### Calculated mean nearest-neighbour distance, minimum direct gap and density for crystals of space group P6_3/mmc

For 15 crystals of space group P6_3/mmc, mean nearest-neighbour distance, minimum direct gap and density were calculated with r2SCAN+rVV10 using VASP 6.6.1 and are tabulated below.

| crystal | mean nearest-neighbour distance (Å) | minimum direct gap (eV) | density (g/cm³) |
|---|---|---|---|
| NaF | 2.21 | 6.30 | 2.423 |
| KMgBO3 | 1.72 | 4.99 | 3.120 |
| RbMgBO3 | 1.74 | 4.99 | 4.062 |
| LaLuO3 | 2.22 | 3.64 | 7.484 |
| LuYO3 | 2.18 | 3.57 | 7.094 |
| LiO | 1.78 | 2.75 | 2.435 |
| Li3P | 2.46 | 2.45 | 1.486 |
| GaS | 2.33 | 2.21 | 3.915 |
| Na2Te | 3.14 | 1.72 | 3.569 |
| HfS2 | 2.56 | 1.22 | 6.051 |
| GaTe | 2.55 | 1.09 | 5.386 |
| Na3Sb | 3.09 | 1.01 | 2.765 |
| Na3As | 2.93 | 0.71 | 2.467 |
| SnC | 2.06 | 0.41 | 5.260 |
| Na3Bi | 3.15 | 0.28 | 3.817 |

Where the minimum direct gap is larger, the mean nearest-neighbour distance is mostly smaller. Compared with SnC, Li3P has the larger minimum direct gap (2.45 eV against 0.41 eV), yet its mean nearest-neighbour distance of 2.46 Å is larger than the 2.06 Å of SnC.

Another exception: NaF exceeds LiO in minimum direct gap (6.30 eV against 2.75 eV), while its mean nearest-neighbour distance of 2.21 Å is larger than the 1.78 Å of LiO. With only one element changing down its group, the mean nearest-neighbour distance increases throughout: Na3As 2.93 Å, Na3Sb 3.09 Å, Na3Bi 3.15 Å. Of all entries, Na3Bi has the largest mean nearest-neighbour distance and KMgBO3 the smallest mean nearest-neighbour distance, at 3.15 Å and 1.72 Å.